## Results for crystals of three elements: formation energy, density and mean nearest-neighbour distance

This table gives the formation energy, density and mean nearest-neighbour distance of 18 crystals of three elements as calculated with r2SCAN in VASP. No calculation enters the mean atomic mass, which follows from the composition given by each formula.

\begin{tabular}{lrrrr}
\hline
crystal & formation energy (eV/atom) & density (g/cm³) & mean atomic mass (u) & mean nearest-neighbour distance (Å) \\
\hline
CuAg2Sn3 (R-3c) & 0.100 & 8.112 & 105.90 & 2.7283 \\
Cu3AgSe2 (R-3m) & -0.055 & 7.482 & 76.08 & 2.5480 \\
Ag3Pd3Sn2 (P-6m2) & -0.211 & 10.579 & 110.04 & 2.8622 \\
TiNbAl10 (R-3) & -0.242 & 3.562 & 34.22 & 2.7356 \\
Cs3KAu4 (Im-3m) & -0.336 & 6.819 & 153.21 & 3.6461 \\
ZrTiSi2 (Cmmm) & -0.504 & 4.971 & 48.82 & 2.6383 \\
ZnPbSe2 (R-3m) & -0.561 & 7.534 & 107.63 & 2.7991 \\
CsPt2Se3 (R-3m) & -0.786 & 7.273 & 126.66 & 2.6563 \\
Al4RhRu3 (Im-3m) & -0.851 & 8.042 & 64.26 & 2.5831 \\
LiTaSe3 (R-3c) & -0.875 & 6.281 & 84.96 & 2.5256 \\
CaGaPt (Pnma) & -0.990 & 8.502 & 101.63 & 2.7256 \\
ZrTi3B8 (P6/mmm) & -1.068 & 4.927 & 26.78 & 1.9662 \\
ZrTiSe4 (P-4m2) & -1.077 & 5.513 & 75.83 & 2.6213 \\
CsLiS (P6\_3/mmc) & -1.333 & 3.419 & 57.30 & 2.8483 \\
CdGeO3 (R-3c) & -1.579 & 7.432 & 46.61 & 1.9747 \\
NbNO (C2/m) & -1.994 & 5.032 & 40.97 & 1.9254 \\
HfSiO4 (I4\_1/amd) & -3.528 & 7.012 & 45.10 & 1.7036 \\
Zr3HfO8 (P-42m) & -3.802 & 7.159 & 48.35 & 2.0629 \\
\hline
\end{tabular}

As a rule, where the mean nearest-neighbour distance is larger, the mean atomic mass is higher too. The mean nearest-neighbour distance of TiNbAl10 is larger than that of LiTaSe3, 2.7356 Å compared with 2.5256 Å, and still its mean atomic mass is lower: 34.22 u for TiNbAl10, 84.96 u for LiTaSe3.

In the mean nearest-neighbour distance column, the top value is found for Cs3KAu4 and the bottom value for HfSiO4, 3.6461 Å and 1.7036 Å respectively. ZrTiSi2 and CsPt2Se3 sit almost level in mean nearest-neighbour distance (2.6383 Å and 2.6563 Å), while their mean atomic mass values, 48.82 u and 126.66 u, are well apart.